# Crystals that contain niobium: Fermi velocity and density of states near the Fermi level

Listed below are 15 crystals that contain niobium. Their Fermi velocity and density of states near the Fermi level were calculated in VASP with r2SCAN. The structures used had been relaxed with PBE. Unlike the other columns, mean atomic mass follows directly from the formula.

```
crystal  structure  mean atomic mass (u)  mean Fermi velocity (×10⁵ m/s)  DOS within 0.2 eV of the Fermi level (states/eV per atom)
NbVN2         P3m1                  43.0                             2.8                                                      0.476
TiNbN2        P3m1                  42.2                             2.9                                                      0.686
LiNbSO        Pmm2                  37.0                             3.0                                                      0.292
ZrNbC2       P-6m2                  52.0                             3.2                                                      0.590
TaNbAsP       Imm2                  94.9                             3.4                                                      0.153
Nb2CoNi       Pmmm                  75.9                             3.8                                                      1.009
NbMoN2       P-6m2                  54.2                             3.8                                                      0.480
NbWSiC         R3m                  79.2                             4.0                                                      0.767
NbAlCo2     P4/mmm                  59.4                             4.2                                                      0.672
ZrNbN2       P-6m2                  53.0                             4.2                                                      0.382
TiNbSiC        R3m                  45.2                             4.3                                                      0.582
NbVC2       P4/mmm                  42.0                             5.2                                                      0.509
HfNbC2        R-3m                  73.9                             6.7                                                      0.305
NbMo3         Cmmm                  95.2                             7.1                                                      0.475
ZrNbC2      P4/mmm                  52.0                             7.1                                                      0.298
```

The highest density of states near the Fermi level belongs to Nb2CoNi at 1.009 states/eV per atom, the lowest density of states near the Fermi level to TaNbAsP at 0.153 states/eV per atom. Fermi velocity shows no clear dependence on density of states near the Fermi level among these crystals. Similar density of states near the Fermi level, different Fermi velocity: NbVN2 has 0.476 states/eV per atom and 2.8 ×10⁵ m/s, NbMo3 has 0.475 states/eV per atom and 7.1 ×10⁵ m/s.